Tellurium vacancies: outward shift of the neighbours and density of states near the Fermi level

For 11 tellurium vacancies, the outward shift of the neighbours and density of states near the Fermi level given below were calculated with PBE+D3(BJ) using VASP.

| crystal | crystal structure | defect | mean outward shift of neighbours (Å) | DOS within 0.4 eV of the Fermi level (states/eV per atom) |
|---|---|---|---|---|
| Zr2Te3Se | P3m1 | Te vacancy (site 1 of 3), cell of 23 atoms | 0.284 | 0.507 |
| HfSnTe3S | Pm | Te vacancy (site 3 of 3), cell of 23 atoms | 0.157 | 0.318 |
| TiTaTe4 | P-3m1 | Te vacancy (next to 3 Ta), cell of 23 atoms | −0.317 | 0.594 |
| ZrSnTe4 | P3m1 | Te vacancy (site 1 of 4), cell of 23 atoms | 0.308 | 0.583 |
| Hg2Sb2Te5 | P-3m1 | Te vacancy (next to 3 Sb), cell of 35 atoms | −0.101 | 0.376 |
| Hf2Te3Se | P3m1 | Te vacancy (site 3 of 3), cell of 23 atoms | 0.348 | 0.336 |
| NbTeSe | Cm | Te vacancy (site 1 of 3), cell of 26 atoms | 0.085 | 0.474 |
| HfTeS | P-6m2 | Te vacancy, cell of 23 atoms | 0.270 | 0.563 |
| Hf2TeSe3 | P3m1 | Te vacancy, cell of 23 atoms | −0.002 | 0.328 |
| IrTe2 | CdI2 type | Te vacancy, cell of 26 atoms | 0.054 | 0.539 |
| Hf4Te3Se3S2 | P3m1 | Te vacancy (site 2 of 3), cell of 35 atoms | 0.263 | 0.308 |

Here outward shift of the neighbours gives no clear indication of density of states near the Fermi level. The Te vacancy in Hf2Te3Se has the largest outward shift of the neighbours in the table, at 0.348 Å, and the Te vacancy in TiTaTe4 the smallest, at −0.317 Å.